The table lists the maximum atomic spin moments of 16 crystals that contain chromium, calculated with WC in FLEUR MaX-R8.1. Before these calculations, the structures had been relaxed with another method, PBEsol. One column is not a calculated result: the mean atomic mass, which is fixed by the formula.

| crystal | structure | max. spin moment of an atom (μB) | mean atomic mass (u) |
|---|---|---|---|
| CrCoSi | P6_3/mmc | 1.205 | 46.3 |
| Cr2Co2SiGe | P-6m2 | 1.379 | 53.8 |
| HfCrC2 | P4/mmm | 1.617 | 63.6 |
| TiCrCN | Cm | 1.617 | 31.5 |
| CrO2 | fluorite | 1.984 | 28.0 |
| TiVCrN3 | P3m1 | 2.094 | 32.1 |
| TiNbCrN3 | P3m1 | 2.107 | 39.1 |
| NbCr2N3 | Immm | 2.144 | 39.8 |
| Zr3HfCr2N6 | P-3m1 | 2.179 | 53.3 |
| CrAs2O6 | P-31m | 2.390 | 33.1 |
| LaCrO3 | cubic perovskite | 2.412 | 47.8 |
| CrFe3 | P4/mmm | 2.434 | 54.9 |
| LiCrO2 | R-3m | 2.599 | 22.7 |
| CuCrO2 | R-3m | 2.672 | 36.9 |
| Cr2O3 | R-3c | 2.689 | 30.4 |
| MnCr2S4 | C2/m | 3.697 | 41.0 |

Comparing the mean atomic mass with the maximum atomic spin moment does not reveal any clear pattern here. MnCr2S4 has the largest maximum atomic spin moment in the table, 3.697 μB, and CrCoSi the smallest, 1.205 μB.

Calculations of this kind do not show whether all of these crystals can be made, and some of them exist only on paper.